### Effective electron mass and effective hole mass of crystals that contain indium

This table covers 12 crystals that contain indium. It gives their effective electron mass and effective hole mass, calculated with revTPSS. The program was VASP 6.6.1. A relaxation with r2SCAN preceded these calculations. The mean atomic mass is taken directly from the formula.

```
crystal	electron mass (mₑ)	hole mass (mₑ)	mean atomic mass (u)
InBr3 (R-3c)	0.310	0.69	89
In4BrCl3 (Cm)	0.273	0.39	81
AlIn2SbP2 (I-4m2)	0.073	0.14	73
Ga4In4As3P5 (Amm2)	0.053	0.12	70
Ga4In4AsP7 (Pm)	0.073	0.16	64
ZnIn4CdS8 (F-43m)	0.125	0.95	64
InCl3 (R-3c)	0.442	1.10	55
ScAlIn2N4 (C2/m)	0.170	0.46	45
Sc2AlIn2N5 (R-3m)	0.446	0.63	42
Ti2InAgO6 (I-42m)	0.367	2.12	41
Sc2Ga2InN5 (R3m)	0.338	0.48	41
ScGa2InO6 (P-3m1)	0.287	2.29	40
```

In most cases a larger effective electron mass goes with a larger effective hole mass. This is a tendency, not a law. An exception: Sc2AlIn2N5 has a larger effective electron mass than ScGa2InO6 (0.446 mₑ against 0.287 mₑ). Its effective hole mass is smaller all the same (0.63 mₑ against 2.29 mₑ). The tendency also fails for Sc2Ga2InN5 compared with ZnIn4CdS8. Sc2Ga2InN5 has the larger effective electron mass (0.338 mₑ against 0.125 mₑ). Its effective hole mass is nevertheless smaller (0.48 mₑ against 0.95 mₑ). Split the table. The 3 crystals that contain phosphorus average 0.066 mₑ in effective electron mass. The others average 0.306 mₑ. The effective electron mass ranges from 0.053 mₑ for Ga4In4As3P5 to 0.446 mₑ for Sc2AlIn2N5.